We look at 12 sheets that contain tellurium in this table. The work function and density of states near the Fermi level were calculated with LDA, using GPAW. The structures used here come from an earlier relaxation with r2SCAN+D3(BJ).

```
crystal             form  work function (eV)  DOS within 0.2 eV of the Fermi level (states/eV per atom)
In2Te3          2 layers               5.528                                                       0.44
NbWTe4          2 layers               5.274                                                       0.59
Zr2Te3Se        3 layers               5.200                                                       0.22
ZrHfTe2Se2  single layer               5.189                                                       0.15
Ti2PTe2     single layer               5.139                                                       0.46
HfTaTe2S2       3 layers               4.898                                                       0.51
MoTe2       single layer               4.799                                                       0.23
CuTe            2 layers               4.796                                                       0.37
PtTe            2 layers               4.777                                                       0.49
HfTaTe4         2 layers               4.774                                                       0.52
WMoTe4          2 layers               4.774                                                       0.21
Ga2GePbTe2      2 layers               4.366                                                       0.05
```

NbWTe4 has the highest density of states near the Fermi level in the table, at 0.59 states/eV per atom. Ga2GePbTe2 has the lowest density of states near the Fermi level, at 0.05 states/eV per atom. Knowing the work function of a crystal in this table does not tell you much about its density of states near the Fermi level.